**Shear modulus and electronic permittivity computed for crystals of space group P1**

Calculations with PBEsol in the unnamed plane-wave code give the shear modulus and electronic permittivity of the 20 crystals of space group P1 shown in the table.

```
crystal,shear modulus (GPa),electronic relative permittivity
Li2ZnGeTe2Se2,13,7.472
MgGa2TeSe3,18,7.493
AlAgSiTeSe3,20,8.328
Zr2HfSi3N8,73,7.035
Al3GaIn2N6,92,5.764
Y5In3O12,60,4.604
ZrHf2Si3N8,73,6.873
Ge3Se4O2,18,8.133
ScAlCu2SeS3,19,8.455
AlAgSiTe3Se,19,9.939
B3P2C6N,294,7.570
TiGe3N4O2,47,4.548
Mg4SiGeSn2N8,73,5.377
TaV3O10,66,7.568
Mg4Si2GeSnN8,84,4.940
B3PC6N2,347,6.709
Ta3VO10,68,6.463
Li2H6SeSO10,9,2.501
Ge3SnSe2S6,11,6.540
Al3Ga3As4P2,44,10.658
```

The highest electronic permittivity in the table belongs to Al3Ga3As4P2, with 10.658. The lowest belongs to Li2H6SeSO10, with 2.501. Knowing the shear modulus of a crystal in this table says little about its electronic permittivity. The mean electronic permittivity is 8.629 over the 5 crystals that contain aluminium and 6.255 over the rest. These results say nothing about whether each crystal can be made, and some of the crystals are known only from calculations.